On the ionisation energy, electron affinity and minimum direct gap of films that contain zinc

For 9 films that contain zinc, the ionisation energy, electron affinity and minimum direct gap were calculated in GPAW 26.7.0 with HSE06@PBE, and the table collects the results. The structures had been relaxed beforehand with PBEsol.

| crystal | crystal structure | film | ionisation energy (eV) | electron affinity (eV) | minimum direct gap (eV) |
|---|---|---|---|---|---|
| Mg4ZnO5(100) | – | 13 Å, Mg at the surface | 5.66 | 3.88 | 1.78 |
| ZnCd2Te3(010) | Imm2 | 20.2 Å | 5.56 | 3.65 | 1.90 |
| Zn3CdO4(11-20) | P3m1 | 8.2 Å | 7.25 | 4.76 | 2.49 |
| Zn3Te2Se(11-20) | P3m1 | 8.4 Å | 5.86 | 3.24 | 2.61 |
| Zn4TeSe2S(11-20) | P3m1 | 8.0 Å | 6.08 | 3.22 | 2.85 |
| ZnSe(10-10) | wurtzite | 3.4 Å | 6.39 | 3.10 | 3.30 |
| MgZnTe2(11-20) | R3m | 4.4 Å | 6.15 | 2.76 | 3.39 |
| Zn2PI(11-20) | P3m1 | 4.0 Å | 6.44 | 2.73 | 4.00 |
| ZnCl2(110) | I-42d | 9.7 Å | 8.76 | 3.47 | 5.29 |

- The lowest ionisation energy in the table belonged to ZnCd2Te3(010) (5.56 eV), the highest to ZnCl2(110) (8.76 eV).
- On the whole, the ionisation energy rose with the minimum direct gap, though not in every case.
- MgZnTe2(11-20) and Zn3CdO4(11-20) went against this. MgZnTe2(11-20) had the larger minimum direct gap, 3.39 eV against 2.49 eV, but its ionisation energy, 6.15 eV, was lower than the 7.25 eV of Zn3CdO4(11-20).
- Taken as a group, the 4 crystals that contain tellurium averaged 5.91 eV in ionisation energy, the remaining ones 6.90 eV.